Magnesium-doped crystals and their maximum gap near the Fermi level, distance to the site's neighbours and change in volume per atom

The table lists the maximum gap near the Fermi level, distance to the site's neighbours and change in volume per atom of 7 magnesium-doped crystals. All values were calculated with r2SCAN in the unnamed plane-wave code.

```
crystal     crystal structure                      defect  max. gap near the Fermi level (eV)  mean distance to neighbours (Å)  change in volume (%)
Al3Ga4Sb7                 R3m  Mg-doped, cell of 42 atoms                                 0.5                            2.761                   0.7
ZnTe                 wurtzite  Mg-doped, cell of 36 atoms                                 1.8                            2.760                   1.0
Cu2ZnSnSe4              I-42m  Mg-doped, cell of 32 atoms                                 0.4                            2.561                   2.4
InB3Sb2P2                 R3m  Mg-doped, cell of 32 atoms                                 0.3                            2.395                  -1.2
Hf3N4                   I-43d  Mg-doped, cell of 56 atoms                                 1.5                            2.370                  -0.1
ZrO2                   P2_1/c  Mg-doped, cell of 24 atoms                                 3.4                            2.180                  -0.8
GaAl3N4                    Pm  Mg-doped, cell of 32 atoms                                 4.0                            2.042                   1.4
```

The maximum gap near the Fermi level and the change in volume per atom show no clear relation in this table. Mg-doped Cu2ZnSnSe4 has the largest change in volume per atom here, 2.4 %. Mg-doped InB3Sb2P2 has the smallest, -1.2 %.